The following table summarizes calculated birefringence, Poisson's ratio and longitudinal speed of sound for 8 crystals that contain lithium. The calculations employed PBE as implemented in Quantum ESPRESSO.

| crystal | structure | birefringence, extraordinary less ordinary index | Poisson's ratio | longitudinal speed of sound (km/s) |
|---|---|---|---|---|
| LiI | wurtzite | 0.011 | 0.34 | 2.55 |
| NaLi3I4 | Pm-3m | 0.000 | 0.25 | 2.91 |
| LiBr | wurtzite | 0.009 | 0.34 | 3.20 |
| CaLiInF6 | P-31c | −0.017 | 0.30 | 4.94 |
| K2LiAlF6 | Fm-3m | 0.000 | 0.30 | 5.12 |
| LiScF4 | R-3m | 0.028 | 0.34 | 5.51 |
| Na2LiAlF6 | Fm-3m | 0.000 | 0.26 | 5.89 |
| Li2TaNbO6 | R3 | −0.015 | 0.24 | 5.93 |

A higher birefringence is, for the most part, accompanied by a higher Poisson's ratio. This tendency is not without exceptions. Although NaLi3I4 has the higher birefringence (0.000 against -0.017 for CaLiInF6), its Poisson's ratio of 0.25 is lower than that of CaLiInF6, 0.30. The highest birefringence in the table, 0.028, belongs to LiScF4, and the lowest, -0.017, to CaLiInF6.

Whether all of these crystals can actually be made is not determined by calculations of this type, and some exist only in theory.